# Crystals of space group Cmcm that contain germanium: volume per atom and density

The values below are calculated with PET-MAD-S 1.6 in UPET 0.3.1 and cover the volume per atom and density of 17 crystals of space group Cmcm that contain germanium. The calculations do not produce the mean atomic mass, which follows from the chemical formula.

| crystal | mean atomic mass (u) | volume per atom (Å³) | density (g/cm³) |
|---|---|---|---|
| Na2ZnGe | 46.00 | 22.9 | 3.3 |
| V3GeN | 47.89 | 11.7 | 6.8 |
| ScGe | 58.79 | 19.1 | 5.1 |
| TiCuGe | 61.35 | 14.5 | 7.0 |
| TiGe2 | 64.38 | 15.9 | 6.7 |
| MoSiGe | 65.55 | 14.1 | 7.7 |
| ZrTiGe | 70.57 | 18.5 | 6.3 |
| Li2La2Ge3 | 72.80 | 21.8 | 5.5 |
| YGe3 | 76.70 | 20.6 | 6.2 |
| ZrGe2 | 78.83 | 18.3 | 7.1 |
| YGe | 80.77 | 22.9 | 5.9 |
| ZrGe | 81.93 | 18.9 | 7.2 |
| HfTiCu2Ge2 | 83.12 | 15.2 | 9.1 |
| WSiGe | 94.85 | 14.2 | 11.1 |
| BaGe | 104.98 | 33.1 | 5.3 |
| YRe2GeC | 109.19 | 15.9 | 11.4 |
| TlGeI3 | 131.54 | 37.3 | 5.9 |

The highest density belongs to YRe2GeC, with 11.4 g/cm³. At the other end, the density of Na2ZnGe is lowest, with 3.3 g/cm³. The density mostly decreases as the volume per atom increases: a larger volume per atom usually comes with a lower density.

YRe2GeC departs from this trend: its volume per atom is larger than that of V3GeN (15.9 Å³ against 11.7 Å³), yet its density is higher (11.4 g/cm³ against 6.8 g/cm³). Compared with V3GeN, YRe2GeC has both a larger volume per atom and heavier atoms on average (109.19 u against 47.89 u). Because density is the mean atomic mass divided by the volume per atom, the heavier atoms make YRe2GeC the denser of the two.